**Calculated formation energy and volume per atom for crystals that contain palladium**

Each of the 8 crystals that contain palladium in this table has its formation energy and volume per atom given, calculated with PBEsol in VASP 6.6.1.

| crystal | structure | formation energy (eV/atom) | volume per atom (Å³) |
|---|---|---|---|
| BaGa2CdPd | P4/nmm | −0.51 | 22.511 |
| AgAu2PdPt2 | Amm2 | 0.00 | 15.798 |
| NiPdSn2 | P2_1/m | −0.41 | 17.717 |
| AuPdSn8 | P2/c | −0.22 | 24.204 |
| PdPt4 | C2/m | −0.02 | 14.900 |
| CuAg2AuPd2Sn2 | Pm | −0.21 | 16.812 |
| CoPdPt2Si2Ge2 | I4mm | −0.46 | 14.132 |
| ZrPd5 | F-43m | −0.43 | 15.871 |

Sorting by formation energy does not bring the volume per atom into any clear order. The formation energy ranges from −0.51 eV/atom for BaGa2CdPd up to 0.00 eV/atom for AgAu2PdPt2. Of the crystals here, 3 contain gold. The formation energy averages −0.14 eV/atom among them and −0.37 eV/atom among the rest.

Some of these crystals exist only on paper, and calculations like these do not tell whether all of them can be made.